## The bulk modulus and Poisson's ratio of crystals of space group C2/m

In a series of MACE calculations with MACE-MPA-0, the bulk modulus and Poisson's ratio were determined for 8 crystals of space group C2/m, and the table summarizes the outcome. The mean atomic mass is not a calculated result. It follows directly from the formula.

| crystal | mean atomic mass (u) | bulk modulus (GPa) | Poisson's ratio |
|---|---|---|---|
| MgAs2O6 | 30.0 | 51.5 | 0.21 |
| Li4ZnGeO4 | 23.0 | 68.9 | 0.27 |
| LaScO3 | 46.4 | 111.0 | 0.31 |
| MgMoPb2O6 | 63.1 | 129.6 | 0.32 |
| W6Mo | 171.3 | 359.1 | 0.32 |
| V5WN6 | 43.5 | 282.4 | 0.33 |
| Fe3Pt2 | 111.5 | 179.7 | 0.36 |
| ScIn3Cu4O8 | 48.2 | 113.3 | 0.37 |

There is a trend here. As the bulk modulus goes up, the mean atomic mass tends to go up too. Expect some exceptions. Here is a case that breaks the rule. V5WN6 has a bulk modulus of 282.4 GPa, MgMoPb2O6 one of 129.6 GPa. So the bulk modulus is higher for V5WN6. Its mean atomic mass is 43.5 u, though, and that is lower than 63.1 u for MgMoPb2O6. The mean bulk modulus is 94.9 GPa for the 5 crystals that contain oxygen. It is 273.7 GPa for the others in the table. In this set, W6Mo has the highest bulk modulus: 359.1 GPa. MgAs2O6 lies at the other end, with 51.5 GPa.